Below are calculated effective electron mass, volume per atom and effective hole mass for 10 crystals that contain phosphorus. The calculations used HSE06 and ran in VASP 6.6.1.

```json
[
  {"crystal": "CdP2 (Pna2_1)", "electron mass (mₑ)": 0.490, "volume per atom (Å³)": 23.428, "hole mass (mₑ)": 0.554},
  {"crystal": "Zn2SiSnP4 (I-4)", "electron mass (mₑ)": 0.452, "volume per atom (Å³)": 20.823, "hole mass (mₑ)": 0.266},
  {"crystal": "Mg2PN3 (Cmc2_1)", "electron mass (mₑ)": 0.403, "volume per atom (Å³)": 10.701, "hole mass (mₑ)": 1.097},
  {"crystal": "SrMg2AsP (P3m1)", "electron mass (mₑ)": 0.368, "volume per atom (Å³)": 24.025, "hole mass (mₑ)": 0.313},
  {"crystal": "AlInP2 (P3m1)", "electron mass (mₑ)": 0.353, "volume per atom (Å³)": 22.919, "hole mass (mₑ)": 0.327},
  {"crystal": "Ba2Ca2BiPS (I4mm)", "electron mass (mₑ)": 0.263, "volume per atom (Å³)": 33.716, "hole mass (mₑ)": 0.299},
  {"crystal": "Ba4BiPO (I4mm)", "electron mass (mₑ)": 0.258, "volume per atom (Å³)": 34.933, "hole mass (mₑ)": 0.314},
  {"crystal": "GaIn6P7 (R3)", "electron mass (mₑ)": 0.092, "volume per atom (Å³)": 24.789, "hole mass (mₑ)": 0.191},
  {"crystal": "InP (wurtzite)", "electron mass (mₑ)": 0.089, "volume per atom (Å³)": 25.649, "hole mass (mₑ)": 0.228},
  {"crystal": "In3As2P (I-4m2)", "electron mass (mₑ)": 0.041, "volume per atom (Å³)": 27.470, "hole mass (mₑ)": 0.104}
]
```

At the top for volume per atom stands Ba4BiPO, with 34.933 Å³. At the bottom stands Mg2PN3, with 10.701 Å³. There is a clear trend. A larger effective electron mass tends to come with a smaller volume per atom. A few crystals may break it. The tendency does not hold for CdP2 and Mg2PN3. With 0.490 mₑ against 0.403 mₑ, CdP2 has the larger effective electron mass, but with 23.428 Å³ against 10.701 Å³, its volume per atom is larger. Ba2Ca2BiPS breaks the pattern too when set beside GaIn6P7. It has the larger effective electron mass of the two, 0.263 mₑ against 0.092 mₑ. Its volume per atom of 33.716 Å³ is still larger than the 24.789 Å³ found for GaIn6P7.